All the values in the table below come from calculations, not measurements: PBEsol in VASP was used to work out the mean nearest-neighbour distance and maximum atomic spin moment of 13 crystals of space group P6_3mc.

```
crystal  mean nearest-neighbour distance (Å)  max. spin moment of an atom (μB)
CdCu2O3                                 1.97                             0.311
BaMnO3                                  2.09                             2.688
MnFe4W                                  2.38                             2.639
NbMnFe4                                 2.42                             3.046
ZrHfMn4                                 2.54                             0.771
DyAuGe                                  2.73                             4.638
CeCuSn                                  2.79                             0.742
NdCuSn                                  2.79                             3.026
SmCuSn                                  2.80                             5.347
NdAuSn                                  2.89                             3.061
SmAuSn                                  2.90                             5.378
NdAgSn                                  2.91                             3.071
NdAuPb                                  2.94                             3.099
```

The maximum atomic spin moment ranges from 0.311 μB for CdCu2O3 up to 5.378 μB for SmAuSn. Broadly speaking, where the mean nearest-neighbour distance is larger, the maximum atomic spin moment is larger as well. Compare CeCuSn with NbMnFe4. Although CeCuSn has the larger mean nearest-neighbour distance of the two (2.79 Å and 2.42 Å), its maximum atomic spin moment of 0.742 μB is smaller than the 3.046 μB of NbMnFe4. If we pick out the 4 crystals that contain gold, their average maximum atomic spin moment is 4.044 μB. For the others, it is 2.405 μB.